The table below lists the gap between filled and empty levels, change in volume per atom and distance to the site's neighbours of 7 arsenic-doped crystals that contain oxygen, which I calculated with r2SCAN+rVV10 in the unnamed code.

```
crystal  crystal structure                      defect  gap between filled and empty levels (eV)  change in volume (%)  mean distance to neighbours (Å)
SnPb3O6                R-3  As-doped, cell of 40 atoms                                       0.0                -1.669                             1.88
Ni2SiO4             spinel  As-doped, cell of 56 atoms                                       0.7                 1.462                             1.83
ZnO               wurtzite  As-doped, cell of 48 atoms                                       0.0                 1.504                             2.07
MgO              rock salt  As-doped, cell of 54 atoms                                       0.0                 2.274                             2.26
ZnAl2O4             spinel  As-doped, cell of 28 atoms                                       1.0                 3.565                             2.12
LaAlO3                R-3c  As-doped, cell of 40 atoms                                       2.7                 3.577                             2.06
TiZnO3                 R3c  As-doped, cell of 40 atoms                                       0.8                 4.972                             2.40
```

Crystals with a larger change in volume per atom mostly had a larger gap between filled and empty levels as well. As-doped MgO and As-doped Ni2SiO4 did not fit this. The change in volume per atom of As-doped MgO was larger (2.274 % against 1.462 %), but its gap between filled and empty levels was smaller, 0.0 eV against 0.7 eV. As-doped ZnAl2O4 and As-doped LaAlO3 had nearly the same change in volume per atom (3.565 % and 3.577 %) but clearly different gap between filled and empty levels: 1.0 eV against 2.7 eV.